Comparing degree of spin polarisation near the Fermi level, band gap and elastic constant C33 across crystals of space group R-3

Here we look at 6 crystals of space group R-3. Their degree of spin polarisation near the Fermi level, band gap and elastic constant C33 were calculated with PBEsol, using the unnamed plane-wave code, and are given in the table. Whether all of these crystals can be made is not something these calculations answer, and a few exist only on paper.

```
crystal     degree of spin polarisation (%)  band gap (eV)  C33 (GPa)
Ba2SrRuO6                                90            0.0     154.11
MnFeF6                                   35            0.0      75.82
Ba2SrRuSe6                               13            0.0      49.68
Cr2Te3                                   71            0.0      70.07
La2CoCuO6                                93            0.0     288.27
La2MnCoO6                                85            0.0     289.76
```

Of all the crystals in the table, La2MnCoO6 has the highest elastic constant C33 (289.76 GPa) and Ba2SrRuSe6 the lowest (49.68 GPa). When we compare the elastic constant C33 with the degree of spin polarisation near the Fermi level, we see that a higher elastic constant C33 usually comes with a higher degree of spin polarisation near the Fermi level. MnFeF6 and Cr2Te3 depart from this pattern. The elastic constant C33 is higher for MnFeF6 (75.82 GPa) than for Cr2Te3 (70.07 GPa), yet the degree of spin polarisation near the Fermi level of MnFeF6, at 35 %, is lower than the 71 % found for Cr2Te3. On average, the elastic constant C33 is 244.05 GPa for the 3 crystals that contain oxygen and 65.19 GPa for the rest.